Films that contain hafnium: calculated density of states near the Fermi level, work function and surface energy

Calculated values of density of states near the Fermi level, work function and surface energy are reported here for 8 films that contain hafnium. They were obtained with VASP at the PBE level.

```
crystal        crystal structure    film  DOS within 0.2 eV of the Fermi level (states/eV per atom)  work function (eV)  surface energy (J/m²)
Hf3CN2(001)               I4/mmm   6.9 Å                                                        0.3                 2.3                  1.288
ZrHfCrN3(110)               I4mm   6.7 Å                                                        0.3                 2.6                  1.239
HfTiN(100)                Pmn2_1   7.9 Å                                                        0.8                 3.2                  2.398
HfTaC2(110)               P4/mmm   6.8 Å                                                        0.3                 3.3                  1.540
HfTiC(100)                  Cmmm  14.1 Å                                                        0.7                 3.4                  2.167
Zr2Hf3N5(100)               C2/m   4.7 Å                                                        0.3                 3.9                  2.465
HfCo2Si2(100)             I4/mmm   7.5 Å                                                        1.0                 4.6                  2.572
Hf5C2N3(100)                R-3m  11.2 Å                                                        0.3                 4.7                  3.351
```

- The surface energy ranges from 1.239 J/m² for ZrHfCrN3(110) to 3.351 J/m² for Hf5C2N3(100).
- The surface energy and the work function are positively correlated in this set, in that a higher surface energy usually goes together with a larger work function.
- Hf3CN2(001) and ZrHfCrN3(110) provide a counterexample. The surface energy of Hf3CN2(001) is higher (1.288 J/m² against 1.239 J/m²), but the work function of Hf3CN2(001) is smaller (2.3 eV against 2.6 eV).